## Results for films with (11-20) faces: ionisation energy, minimum direct gap and electron affinity

The values in this table come from PW91 calculations in GPAW 26.7.0 and cover the ionisation energy, minimum direct gap and electron affinity of 11 films with (11-20) faces. All calculations use structures relaxed beforehand with r2SCAN.

| crystal | crystal structure | film | ionisation energy (eV) | minimum direct gap (eV) | electron affinity (eV) |
|---|---|---|---|---|---|
| Mg2SeS(11-20) | – | 8 Å, S at the surface | 6.483 | 3.04 | 3.4 |
| MgSe(11-20) | – | 8 Å, Se at the surface | 6.412 | 2.87 | 3.5 |
| Mg2TeSe(11-20) | – | 8 Å, Te at the surface | 6.150 | 2.71 | 3.5 |
| Zn2BeSeS2(11-20) | P3m1 | 7.5 Å | 5.978 | 2.64 | 3.3 |
| MgO(11-20) | wurtzite | 16.5 Å | 5.658 | 3.27 | 2.4 |
| ZnSiN2(11-20) | P3m1 | 4.6 Å | 5.603 | 1.16 | 4.4 |
| B3SbAs2(11-20) | P3m1 | 3.5 Å | 5.249 | 1.44 | 4.1 |
| AlInSbP(11-20) | R3m | 4.3 Å | 5.219 | 1.89 | 3.5 |
| InSb(11-20) | wurtzite | 7.0 Å | 4.821 | 1.15 | 4.0 |
| GeSn2Te2Se(11-20) | P3m1 | 8.5 Å | 4.800 | 0.93 | 4.0 |
| HfSiC2(11-20) | P3m1 | 5.0 Å | 3.674 | 0.58 | 3.2 |

In general, the ionisation energy rises with the minimum direct gap, although not in every case. The tendency does not hold between MgO(11-20) and MgSe(11-20): the minimum direct gap is 3.27 eV for MgO(11-20) and 2.87 eV for MgSe(11-20), but the ionisation energy is 5.658 eV for MgO(11-20) and 6.412 eV for MgSe(11-20), so MgO(11-20) has the lower ionisation energy.